**Calculated electron affinity, band gap and mean nearest-neighbour distance for films that contain oxygen**

This table reports the electron affinity, band gap and mean nearest-neighbour distance of 13 films that contain oxygen, calculated with PBEsol using Quantum ESPRESSO 7.5.

| crystal | crystal structure | film | electron affinity (eV) | band gap (eV) | mean nearest-neighbour distance (Å) |
|---|---|---|---|---|---|
| SnO2(0001) | P3_221 | 10.4 Å | 5.59 | 1.76 | 1.945 |
| ZnHgO2(11-20) | P3m1 | 8.3 Å | 5.22 | 0.99 | 1.945 |
| TaPO5(100) | – | 10 Å, O at the surface | 5.04 | 2.51 | 1.628 |
| In2Si2O7(110) | C2/m | 15.6 Å | 4.94 | 2.37 | 1.723 |
| AlInO3(11-20) | R3c | 5.2 Å | 4.81 | 1.67 | 1.910 |
| Al2SiGeO7(010) | Cm | 11.8 Å | 4.22 | 2.92 | 1.716 |
| ZnBeO2(110) | I-42d | 7.5 Å | 3.61 | 2.71 | 1.677 |
| Al2O3(0001) | P3_121 | 11.0 Å | 3.51 | 3.53 | 1.717 |
| MgSiO3(100) | C2/m | 10.3 Å | 3.31 | 3.23 | 1.773 |
| Na2LiN3O6(010) | Imm2 | 15.4 Å | 2.89 | 2.14 | 1.529 |
| NaLiAl2O4(010) | C2/m | 5.7 Å | 2.00 | 3.59 | 1.862 |
| LiYO2(010) | P2_1/c | 9.1 Å | 1.60 | 3.00 | 1.953 |
| Ba2CaB2O6(100) | C2/m | 12.6 Å | 0.98 | 3.10 | 1.715 |

Of all entries, ZnHgO2(11-20) has the smallest band gap at 0.99 eV, whereas NaLiAl2O4(010) reaches 3.59 eV, the largest band gap listed. There is a general tendency for the band gap to be smaller where the electron affinity is larger. This does not hold for Al2SiGeO7(010) compared with Na2LiN3O6(010). With a larger electron affinity, 4.22 eV versus 2.89 eV, Al2SiGeO7(010) nonetheless has a larger band gap, 2.92 eV versus 2.14 eV.